# Results for films that contain sulfur: electron affinity, minimum direct gap and ionisation energy

The following table lists 13 films that contain sulfur together with their electron affinity, minimum direct gap and ionisation energy, values that were obtained from PBE+D3(BJ) calculations carried out in CP2K. The crystal structures used in these calculations had previously been relaxed with PBEsol.

<table>
<tr><th>crystal</th><th>crystal structure</th><th>film</th><th>electron affinity (eV)</th><th>minimum direct gap (eV)</th><th>ionisation energy (eV)</th></tr>
<tr><td>Zn3TeSeS(11-20)</td><td>P3m1</td><td>8.1 Å</td><td>3.398</td><td>2.00</td><td>5.40</td></tr>
<tr><td>ZnS(11-20)</td><td>wurtzite</td><td>7.6 Å</td><td>3.425</td><td>2.80</td><td>6.22</td></tr>
<tr><td>LiGaS2(100)</td><td>Pna2_1</td><td>6.5 Å</td><td>3.559</td><td>2.46</td><td>6.02</td></tr>
<tr><td>Zn3HgS4(11-20)</td><td>P3m1</td><td>3.9 Å</td><td>3.608</td><td>2.56</td><td>6.17</td></tr>
<tr><td>CdZnS2(11-20)</td><td>R3m</td><td>3.9 Å</td><td>3.608</td><td>2.44</td><td>6.05</td></tr>
<tr><td>CdPbS2(10-10)</td><td>R-3m</td><td>4.6 Å</td><td>3.747</td><td>1.73</td><td>5.16</td></tr>
<tr><td>Zn2SeS(010)</td><td>Pmc2_1</td><td>20.2 Å</td><td>3.942</td><td>1.72</td><td>5.66</td></tr>
<tr><td>ZnSiCS(11-20)</td><td>R3m</td><td>8.2 Å</td><td>3.947</td><td>0.95</td><td>4.73</td></tr>
<tr><td>AlGaS3(010)</td><td>Cm</td><td>7.2 Å</td><td>3.990</td><td>1.39</td><td>5.38</td></tr>
<tr><td>AgBi2S3Br(010)</td><td>P2_1/m</td><td>4.0 Å</td><td>4.018</td><td>1.50</td><td>5.48</td></tr>
<tr><td>Cd2HgSeS2(11-20)</td><td>P3m1</td><td>6.3 Å</td><td>4.204</td><td>1.42</td><td>5.63</td></tr>
<tr><td>CuSbS2(100)</td><td>Pnma</td><td>6.0 Å</td><td>4.649</td><td>0.35</td><td>4.93</td></tr>
<tr><td>In2S3(0001)</td><td>R-3c</td><td>8.8 Å</td><td>5.117</td><td>1.89</td><td>6.95</td></tr>
</table>

Broadly speaking, the electron affinity falls as the minimum direct gap rises in this set, so that crystals with a larger minimum direct gap mostly show a smaller electron affinity. An exception can be seen in In2S3(0001) compared with ZnSiCS(11-20), since In2S3(0001) has a larger minimum direct gap (1.89 eV as opposed to 0.95 eV) but a larger electron affinity (5.117 eV as opposed to 3.947 eV). Another case runs against the trend. Although the minimum direct gap of Zn3HgS4(11-20) is larger than that of Zn3TeSeS(11-20) (2.56 eV versus 2.00 eV), the electron affinity of Zn3HgS4(11-20) is larger, at 3.608 eV compared with 3.398 eV. The largest electron affinity in the table is found for In2S3(0001), namely 5.117 eV, and the smallest for Zn3TeSeS(11-20), namely 3.398 eV.